Calculated volume per atom, lattice parameter c and density of crystals of space group P-3m1

We report the volume per atom, lattice parameter c and density of 6 crystals of space group P-3m1. The values were obtained from revPBE+D3(BJ) calculations in CP2K. The calculations do not provide the mean atomic mass. It is obtained from the formula of each crystal.

| crystal | volume per atom (Å³) | c (Å) | mean atomic mass (u) | density (g/cm³) |
|---|---|---|---|---|
| CaAl2Ge2 | 20.551 | 6.97 | 48 | 3.87 |
| CaSi2Ge2 | 20.000 | 6.29 | 48 | 4.01 |
| CaGe2Sn2 | 25.129 | 6.43 | 85 | 5.59 |
| AlIn2N3 | 11.163 | 7.82 | 50 | 7.40 |
| CuAuSb2 | 20.749 | 5.25 | 126 | 10.08 |
| CuAuSn2 | 20.339 | 5.25 | 124 | 10.16 |

CuAuSn2 shows the highest density, 10.16 g/cm³. At the other end, CaAl2Ge2 has the lowest density, 3.87 g/cm³. There is a tendency for the density to be higher where the mean atomic mass is higher. CaGe2Sn2 and AlIn2N3 run against this tendency. CaGe2Sn2 has the higher mean atomic mass of the two (85 u against 50 u), yet its density is lower (5.59 g/cm³ against 7.40 g/cm³). The atoms of CaGe2Sn2 are heavier, yet CaGe2Sn2 is the less dense of the two. They take up more room, with a volume per atom of 25.129 Å³ against 11.163 Å³ for AlIn2N3. Since density is the mean atomic mass divided by the volume per atom, this accounts for the difference.